For this report, 11 crystals of space group P4/mmm that contain silver were studied. Their bulk modulus, density and shear modulus, as calculated with MACE-MPA-0 in MACE 0.3.16, are shown in the table.

| crystal | bulk modulus (GPa) | density (g/cm³) | shear modulus (GPa) |
|---|---|---|---|
| Sr2GaAgO4 | 88.22 | 5.427 | 33 |
| LaTi2AgO6 | 193.25 | 6.035 | 82 |
| AlAg | 76.70 | 6.679 | 14 |
| TiAlAg2 | 104.75 | 7.199 | 31 |
| TiCo6AgC2 | 199.50 | 8.293 | 89 |
| TiCo2Ag | 171.63 | 8.544 | 75 |
| FeAg | 131.28 | 9.029 | 50 |
| InNiCuAg | 106.07 | 9.347 | 29 |
| InAg6Sn | 66.94 | 9.487 | 17 |
| AgPd | 105.83 | 10.657 | 37 |
| Co2AgW | 208.89 | 12.707 | 74 |

Looking at the shear modulus, the two ends of the range are TiCo6AgC2 with 89 GPa and AlAg with 14 GPa. There is a general tendency for the bulk modulus and the shear modulus to rise together, so a higher bulk modulus usually comes with a higher shear modulus. InNiCuAg departs from this tendency: its bulk modulus is higher than that of Sr2GaAgO4 (106.07 GPa against 88.22 GPa), yet its shear modulus is lower (29 GPa against 33 GPa). The 3 crystals that contain cobalt have a mean shear modulus of 79 GPa, while the others have a mean shear modulus of 37 GPa.